For this exercise, the formation energy, maximum zone-centre phonon frequency without LO shift and density of 11 crystals of three elements were calculated with PET-OMat-S+D3(BJ), using UPET 0.3.1, and collected in the table below.

| crystal | structure | formation energy (eV/atom) | max. phonon at Γ, no LO shift (cm⁻¹) | density (g/cm³) |
|---|---|---|---|---|
| K2BrCl | R-3m | -2.113 | 151.7 | 2.4 |
| HfPtSe4 | P2/m | -0.774 | 224.5 | 8.4 |
| GeSnAs2 | R3m | 0.119 | 246.3 | 4.8 |
| GaInSe2 | P6_3mc | -0.498 | 260.7 | 5.3 |
| In3Se2S | Cm | -0.526 | 286.1 | 5.2 |
| In4Te3S3 | Cm | -0.426 | 295.0 | 5.7 |
| Ga2SeS | P-6m2 | -0.629 | 337.1 | 4.5 |
| Pt4SeS7 | P3m1 | -0.473 | 346.9 | 8.5 |
| Al2TeSe | Cm | -0.449 | 445.7 | 3.9 |
| Zr3Ge3N8 | R3 | -0.761 | 798.2 | 5.6 |
| Zr3Si3N8 | R-3m | -1.135 | 876.8 | 5.1 |

The highest maximum zone-centre phonon frequency without LO shift in the table belonged to Zr3Si3N8, at 876.8 cm⁻¹, while K2BrCl had the lowest maximum zone-centre phonon frequency without LO shift, at 151.7 cm⁻¹. The density did not follow the maximum zone-centre phonon frequency without LO shift in any clear way here.